# The outward shift of the neighbours, maximum shift of a host atom and maximum gap near the Fermi level of point defects in crystals that contain scandium

Here I collect 9 point defects in crystals that contain scandium together with their outward shift of the neighbours, maximum shift of a host atom and maximum gap near the Fermi level. All values come from my own LDA calculations in Quantum ESPRESSO.

```
crystal     crystal structure                                               defect  mean outward shift of neighbours (Å)  max. shift of a host atom (Å)  max. gap near the Fermi level (eV)
YScInN3                  P3m1                  Sc-on-In antisite, cell of 24 atoms                                -0.046                          0.057                                 0.8
Sc2AlN3                  C2/m    Al-on-Sc antisite (site 1 of 2), cell of 36 atoms                                -0.068                          0.092                                 0.3
ScAlInN3                 P3m1                  In-on-Al antisite, cell of 24 atoms                                 0.102                          0.104                                 1.5
Sc2GaIn2N5                R3m            N vacancy (site 2 of 5), cell of 29 atoms                                 0.028                          0.106                                 1.3
ScZnInO4                  R3m  O vacancy (next to 1 Sc and 3 Zn), cell of 27 atoms                                -0.071                          0.160                                 1.1
Y2Sc3N5                  C2/m           Sc vacancy (site 1 of 2), cell of 29 atoms                                 0.189                          0.199                                 0.4
YSc3InN5                   Cm  N vacancy (next to 1 In and 5 Sc), cell of 29 atoms                                 0.051                          0.312                                 0.4
ScAlN2                    R3m                         Al vacancy, cell of 27 atoms                                 0.393                          0.464                                 2.4
ScNbPb2O6                Amm2           O vacancy (next to 1 Nb), cell of 29 atoms                                 0.280                          0.747                                 1.5
```

On the whole, crystals with a larger outward shift of the neighbours also have a larger maximum shift of a host atom, though the rule is not strict. Not every pair fits. For the Sc-on-In antisite in YScInN3 and the O vacancy in ScZnInO4 the outward shift of the neighbours is -0.046 Å and -0.071 Å, the maximum shift of a host atom 0.057 Å and 0.160 Å, so the Sc-on-In antisite in YScInN3 has the smaller maximum shift of a host atom in spite of its larger outward shift of the neighbours. Among the 5 crystals that contain indium, the maximum shift of a host atom averages 0.148 Å. Among the others it averages 0.376 Å. I find the largest maximum shift of a host atom for the O vacancy in ScNbPb2O6, at 0.747 Å, and the smallest for the Sc-on-In antisite in YScInN3, at 0.057 Å.